Shear modulus, bulk modulus, longitudinal speed of sound and Poisson's ratio for a set of crystals that contain tin

The following table gathers 15 crystals that contain tin, together with their shear modulus, bulk modulus, longitudinal speed of sound and Poisson's ratio as calculated at the PBEsol level in VASP.

```
crystal           structure  shear modulus (GPa)  bulk modulus (GPa)  longitudinal speed of sound (km/s)  Poisson's ratio
Tl4SnS4               P-43m                    4                29.1                                 2.2           0.4348
ZrSnSe2S2               P-4                    6                12.2                                 2.2           0.2837
K2SnBr6               Fm-3m                    7                13.8                                 2.4           0.2958
K2HgSnTe4             I-42m                   10                18.9                                 2.4           0.2827
SrSnTe2              P4/mmm                   21                40.5                                 3.5           0.2786
Sn2TeSe              P4/mmm                   28                52.0                                 3.7           0.2704
Sn4TeSe3               Cmmm                   29                53.2                                 3.8           0.2663
SnPbTeSe                R3m                   30                49.9                                 3.5           0.2527
Sn4Te3Se             P4/mmm                   30                48.6                                 3.7           0.2455
Sn3Te2S               P-3m1                   30                51.1                                 3.8           0.2532
Sc3SnB                Pm-3m                   73                88.8                                 6.4           0.1772
GeSnO3     cubic perovskite                   77               169.2                                 6.6           0.3029
HfSiSn2O8              Immm                   94               209.8                                 6.9           0.3048
SrHf2SnO6            P4/mmm                   94               178.8                                 6.2           0.2757
Si2GeSnO8                P2                  131               253.0                                 8.7           0.2791
```

A mean longitudinal speed of sound of 7.1 km/s is found for the 4 crystals that contain oxygen, against 3.4 km/s for all the others. As a rule, though not without exceptions, the crystals whose bulk modulus is higher are also those whose longitudinal speed of sound is higher. You can see an exception in Tl4SnS4 and K2SnBr6: Tl4SnS4 has the higher bulk modulus of the two, 29.1 GPa compared with 13.8 GPa, and still its longitudinal speed of sound (2.2 km/s) is lower than that of K2SnBr6 (2.4 km/s).